**Calculated minimum direct gap and mean nearest-neighbour distance of sheets that contain zirconium**

The table below lists the minimum direct gap and mean nearest-neighbour distance of 9 sheets that contain zirconium, as calculated with LDA in GPAW.

| crystal | form | minimum direct gap (eV) | mean nearest-neighbour distance (Å) |
|---|---|---|---|
| ZrI2 | single layer | 0.54 | 2.88 |
| ZrHfI2N2 | single layer | 1.88 | 2.42 |
| ZrHfAs2I2 | single layer | 0.88 | 2.76 |
| ZrHfP2I2 | single layer | 0.88 | 2.70 |
| CeZrS2O2 | single layer | 1.04 | 2.33 |
| Zr2PtSnS8 | single layer | 0.95 | 2.44 |
| ZrBr2 | single layer | 0.59 | 2.70 |
| ZrS2 | turned 180°, S over a deeper S | 1.49 | 2.53 |
| ZrHfS4 | single layer | 0.95 | 2.51 |

The minimum direct gap ranges from 0.54 eV for ZrI2 to 1.88 eV for ZrHfI2N2. If the crystals are compared pairwise, the one with the larger minimum direct gap mostly has the smaller mean nearest-neighbour distance. The trend does not hold for ZrS2 and Zr2PtSnS8: although ZrS2 has the larger minimum direct gap of the two (1.49 eV against 0.95 eV), its mean nearest-neighbour distance of 2.53 Å is larger than the 2.44 Å of Zr2PtSnS8.